Crystals of two elements and their calculated bulk modulus and Fermi velocity

Table 1 gives calculated values of bulk modulus and Fermi velocity for 8 crystals of two elements. The calculations used PBEsol and were run in the unnamed code.

```
crystal,structure,bulk modulus (GPa),mean Fermi velocity (×10⁵ m/s)
Mg3Sc,Cu3Au type,45,4.3
ThCu2,P6/mmm,107,4.2
LiFe3,Cu3Au type,147,3.3
AgPd,P4/mmm,158,7.1
AgMo,Cmmm,196,5.9
CuMo,P4/mmm,223,5.7
NbMo,Cmme,227,6.5
CoPt,P4/mmm,252,4.0
```

The bulk modulus ranges from 45 GPa for Mg3Sc to 252 GPa for CoPt. Knowing the Fermi velocity of a crystal in this table says little about its bulk modulus. A mean bulk modulus of 215 GPa is found for the 3 crystals that contain molybdenum. The other crystals give a mean of 142 GPa.